Calculated defect formation energy, outward shift of the neighbours and maximum shift of a host atom for point defects in crystals that contain arsenic

The table below lists the defect formation energy, outward shift of the neighbours and maximum shift of a host atom of 9 point defects in crystals that contain arsenic, calculated with PBEsol in VASP 6.6.1.

```
crystal     crystal structure                                                      defect  defect formation energy (eV)  mean outward shift of neighbours (Å)  max. shift of a host atom (Å)
Al3InAs3N                  Cm           In-on-As antisite (site 1 of 2), cell of 32 atoms                           2.3                                  0.11                            0.2
CuAsS                    Pnma                          S-on-Cu antisite, cell of 24 atoms                           1.9                                  0.17                            0.5
Cu8Sb3As                 P4mm                  Sb vacancy (site 2 of 3), cell of 23 atoms                           1.7                                  0.00                            0.1
Ag3AsS3                   R3c                         Ag-on-As antisite, cell of 28 atoms                           1.6                                  0.05                            0.4
Ga2AsN                  P-4m2                         Ga-on-As antisite, cell of 32 atoms                           1.1                                  0.08                            0.3
CdSnAs2                  R-3m                         As-on-Sn antisite, cell of 28 atoms                           0.5                                 -0.11                            0.1
Al6InAs2P5               Imm2  P-on-As antisite (next to 2 Al and 2 In), cell of 28 atoms                          -0.2                                 -0.06                            0.1
Al2GaAs2P                P3m1                         Al-on-Ga antisite, cell of 24 atoms                          -0.2                                  0.00                            0.0
GaInAsP                  P3m1                         Ga-on-In antisite, cell of 36 atoms                          -0.5                                 -0.14                            0.2
```

The crystals the S-on-Cu antisite in CuAsS and the Ga-on-In antisite in GaInAsP mark the two ends of the range in outward shift of the neighbours, with 0.17 Å and -0.14 Å, respectively. Ordering the crystals by outward shift of the neighbours shows that the defect formation energy mostly follows. Those with a larger outward shift of the neighbours usually have a higher defect formation energy. Against this tendency, the Ga-on-As antisite in Ga2AsN has a larger outward shift of the neighbours than the Sb vacancy in Cu8Sb3As (0.08 Å and 0.00 Å) but a lower defect formation energy (1.1 eV and 1.7 eV). For the rest of the table the mean outward shift of the neighbours is 0.05 Å, whereas for the 3 crystals that contain phosphorus it is -0.07 Å. Each defect is taken as neutral. The energies assume that atoms are exchanged with the pure elements.